The following 18 crystals that contain iridium were calculated with PET-OMat-S in UPET, and the table reports their minimum optical phonon frequency, elastic constant C12 and elastic constant C13.

| crystal | min. optical phonon at Γ (cm⁻¹) | C12 (GPa) | C13 (GPa) |
|---|---|---|---|
| Li2IrOsO6 (R-3) | 126 | 88.97 | 125.49 |
| NiIrSi4 (P4/mmm) | 122 | 103.17 | 144.56 |
| Co3IrSi4 (R3) | 121 | 156.40 | 147.60 |
| Al4CuIr (I422) | 114 | 144.56 | 78.66 |
| Mn2Ni3Ir3 (P4mm) | 111 | 134.86 | 145.91 |
| CrIr3Si4 (R3) | 84 | 98.35 | 66.04 |
| Ti2IrSi2 (P4/mbm) | 77 | 156.06 | 99.01 |
| V2CoIrSi8 (R3m) | 77 | 122.79 | 88.36 |
| CoIr2Ru2 (R3m) | 76 | 162.47 | 123.70 |
| Mn3Ir3Sn2 (P4mm) | 67 | 68.34 | 111.74 |
| FeIr3Sn4 (R3) | 64 | 118.93 | 127.92 |
| Co3Ni2Ir (P-3m1) | 63 | 157.38 | 113.76 |
| Al2CuIr (P6_3mc) | 58 | 104.12 | 106.21 |
| Pt2RhIr (P3m1) | 49 | 193.34 | 179.34 |
| MnAl2Pt4Ir (R-3m) | 47 | 213.19 | 138.22 |
| Sr2VIrO6 (I4/m) | 34 | 82.09 | 137.02 |
| Sr2CoIrO6 (I4/m) | 33 | 61.09 | 103.91 |
| CuIr2 (P4/mmm) | −76 | 94.49 | 199.18 |

The minimum optical phonon frequencies range from −76 cm⁻¹ for CuIr2 to 126 cm⁻¹ for Li2IrOsO6. No clear relation between the minimum optical phonon frequency and the elastic constant C13 is apparent in this table. Of the crystals in the table, 3 contain copper. Their mean minimum optical phonon frequency is 32 cm⁻¹, while that of the rest is 77 cm⁻¹.

Any negative frequency listed in the table above represents an imaginary mode. Its presence means that the structure, as given, is not stable. Whether all of these crystals can actually be made is not shown by such calculations, and some are known only on paper.